The table lists surface energy, band gap and density of states near the Fermi level for 15 films with (11-20) faces. All values were calculated with LDA in Quantum ESPRESSO.

| crystal | crystal structure | film | surface energy (J/m²) | band gap (eV) | DOS within 0.2 eV of the Fermi level (states/eV per atom) |
|---|---|---|---|---|---|
| NiPt(11-20) | R-3m | 5.3 Å | 2.63 | 0.00 | 1.8 |
| ScCoTeSe(11-20) | P3m1 | 7.4 Å | 1.06 | 0.00 | 1.1 |
| VTl2CS(11-20) | P-6m2 | 5.1 Å | 0.77 | 0.00 | 0.7 |
| WMo2C3(11-20) | P-6m2 | 4.3 Å | 4.13 | 0.00 | 0.7 |
| HfNbN2(11-20) | P-3m1 | 7.5 Å | 3.02 | 0.00 | 0.7 |
| HfTiN2(11-20) | P-6m2 | 4.5 Å | 3.14 | 0.00 | 0.7 |
| MoN(11-20) | P6_3/mmc | 7.0 Å | 2.93 | 0.00 | 0.6 |
| Ti2CN(11-20) | R-3m | 6.0 Å | 3.73 | 0.00 | 0.5 |
| WMoN2(11-20) | P6_3/mmc | 5.6 Å | 2.74 | 0.00 | 0.5 |
| Co2NiSi6(11-20) | P-3m1 | 5.6 Å | 1.99 | 0.00 | 0.5 |
| NbW2CN2(11-20) | P-6m2 | 5.8 Å | 3.47 | 0.00 | 0.5 |
| CrCuSe2(11-20) | R3m | 5.5 Å | 0.71 | 0.00 | 0.5 |
| NbN(11-20) | WC type | 10.2 Å | 3.41 | 0.00 | 0.5 |
| ZnCu3(11-20) | R-3m | 5.1 Å | 1.83 | 0.00 | 0.4 |
| Ag2F(11-20) | CdI2 type | 4.3 Å | 1.07 | 0.00 | 0.2 |

In this table the density of states near the Fermi level and the surface energy show no clear relation. The highest surface energy is found for WMo2C3(11-20), with 4.13 J/m². The lowest is found for CrCuSe2(11-20), with 0.71 J/m².